Density and volume per atom for a set of crystals that contain calcium

Using UPET 0.3.1 with PET-OMat-S, density and volume per atom were computed for 9 crystals that contain calcium, and these values make up the table below. Mean atomic masses need no calculation of this kind, since they follow from the formula.

| crystal | density (g/cm³) | volume per atom (Å³) | mean atomic mass (u) |
|---|---|---|---|
| Ca4SbPI2 (C2/m) | 3.6 | 32.740 | 70.9 |
| CaZn2Sb2 (P-3m1) | 5.3 | 26.177 | 82.9 |
| CaZn5Te6 (P-31m) | 6.1 | 25.801 | 94.4 |
| Ca3SiGe5 (R3) | 4.1 | 23.275 | 56.8 |
| CaFe4Sb12 (Im-3) | 7.4 | 22.814 | 101.4 |
| Ca3NbVO8 (Cm) | 3.4 | 14.591 | 30.2 |
| SrCaZrTiO6 (F-43m) | 4.6 | 13.131 | 36.3 |
| CaNi4O8 (R-3m) | 4.2 | 12.127 | 31.0 |
| CaLiAlF6 (P-31c) | 2.9 | 12.071 | 20.9 |

The volume per atom ranges from 12.071 Å³ for CaLiAlF6 up to 32.740 Å³ for Ca4SbPI2. Volume per atom and mean atomic mass tend to move together here, a larger volume per atom mostly coming with a higher mean atomic mass. Compare Ca4SbPI2 with CaFe4Sb12. With 32.740 Å³ against 22.814 Å³, Ca4SbPI2 has the larger volume per atom, and still its mean atomic mass is lower: 70.9 u against 101.4 u. If only the 3 crystals that contain oxygen are taken, the mean volume per atom is 13.283 Å³. Without them it is 23.813 Å³.